## Calculated band gap and electron affinity for films with (110) faces

Using VASP at the r2SCAN level, we computed the band gap and electron affinity of 6 films with (110) faces. The table collects these results. We did not relax the structures again, since they had already been relaxed with PBEsol.

```json
[
  {"crystal": "BP(110)", "crystal structure": "zinc blende", "film": "9.6 Å", "band gap (eV)": 0.752, "electron affinity (eV)": 5.0},
  {"crystal": "LiAsSe2(110)", "crystal structure": "C2/m", "film": "16.3 Å", "band gap (eV)": 0.307, "electron affinity (eV)": 4.8},
  {"crystal": "GaP(110)", "crystal structure": "zinc blende", "film": "9.6 Å", "band gap (eV)": 1.192, "electron affinity (eV)": 4.4},
  {"crystal": "PbTe(110)", "crystal structure": "rock salt", "film": "11.5 Å", "band gap (eV)": 0.451, "electron affinity (eV)": 4.2},
  {"crystal": "InP(110)", "crystal structure": "zinc blende", "film": "10.4 Å", "band gap (eV)": 1.316, "electron affinity (eV)": 4.1},
  {"crystal": "SiGe(110)", "crystal structure": "zinc blende", "film": "11.8 Å, H-capped", "band gap (eV)": 1.208, "electron affinity (eV)": 3.4}
]
```

The band gap is largest for InP(110), at 1.316 eV, and smallest for LiAsSe2(110), at 0.307 eV. Crystals with a larger electron affinity mostly have a smaller band gap, although this is a tendency rather than a strict rule. BP(110) and LiAsSe2(110) go against this. The electron affinity is larger for BP(110) (5.0 eV) than for LiAsSe2(110) (4.8 eV), whereas the band gap of BP(110), 0.752 eV, is larger than that of LiAsSe2(110), 0.307 eV. Averaged over the 3 crystals that contain phosphorus, the band gap is 1.087 eV. For the remaining crystals the average is 0.655 eV.